Listed here are 12 crystals with the rock-salt structure with their density and mean nearest-neighbour distance, calculated with PET-OMat-S in UPET 0.3.1. The mean atomic mass needs no calculation. It follows from the formula.

| crystal | density (g/cm³) | mean nearest-neighbour distance (Å) | mean atomic mass (u) |
|---|---|---|---|
| CaO | 3.29 | 2.420 | 28 |
| KF | 2.42 | 2.711 | 29 |
| GeC | 6.69 | 2.190 | 42 |
| NbB | 6.97 | 2.312 | 52 |
| SrS | 3.57 | 3.031 | 60 |
| AgCl | 5.41 | 2.802 | 72 |
| NdN | 7.63 | 2.582 | 79 |
| HgS | 8.90 | 2.790 | 116 |
| TmAs | 8.53 | 2.874 | 122 |
| NdTe | 7.01 | 3.181 | 136 |
| InAu | 10.82 | 2.882 | 156 |
| GdBi | 9.20 | 3.210 | 183 |

The mean nearest-neighbour distance is largest for GdBi and smallest for GeC. In general, a higher mean atomic mass goes with a larger mean nearest-neighbour distance, with some exceptions. The tendency does not hold for HgS and SrS. Although the mean atomic mass of HgS is higher (116 u against 60 u), its mean nearest-neighbour distance is smaller (2.790 Å against 3.031 Å).